# Films with (110) faces that contain nitrogen, calculated density of states near the Fermi level and work function

Calculated values (PBE, Quantum ESPRESSO) of the density of states near the Fermi level and work function are listed for 9 films with (110) faces that contain nitrogen.

| crystal | crystal structure | film | DOS within 0.2 eV of the Fermi level (states/eV per atom) | work function (eV) |
|---|---|---|---|---|
| ScN(110) | rock salt | 8.0 Å | 0.11 | 3.2 |
| Ti4CN3(110) | P4/mmm | 10.7 Å | 0.45 | 3.2 |
| Li2Zn3CuN3(110) | – | 10 Å, Cu at the surface | 0.06 | 4.6 |
| ZrHfCN(110) | P4/mmm | 6.9 Å | 0.28 | 2.9 |
| Ga2B5N7(110) | – | 9 Å, Ga at the surface | 0.20 | 3.1 |
| HfTiCN(110) | P4/mmm | 6.7 Å | 0.32 | 3.0 |
| ZrTi3VN5(110) | I4mm | 4.3 Å | 0.62 | 2.7 |
| HfNbCN(110) | P4/mmm | 4.5 Å | 0.45 | 2.9 |
| Zr2AlInC2N2(110) | – | 9 Å, Al at the surface | 0.23 | 4.0 |

Crystals with a larger work function mostly have a lower density of states near the Fermi level. Counterexample: Ti4CN3(110) and ZrHfCN(110). Work function: 3.2 eV and 2.9 eV. Density of states near the Fermi level: 0.45 states/eV per atom and 0.28 states/eV per atom. So Ti4CN3(110) has the larger work function and yet the higher density of states near the Fermi level. For the 3 crystals that contain titanium, the density of states near the Fermi level averages 0.46 states/eV per atom. For the remaining crystals it averages 0.22 states/eV per atom. Density of states near the Fermi level: maximum 0.62 states/eV per atom (ZrTi3VN5(110)), minimum 0.06 states/eV per atom (Li2Zn3CuN3(110)).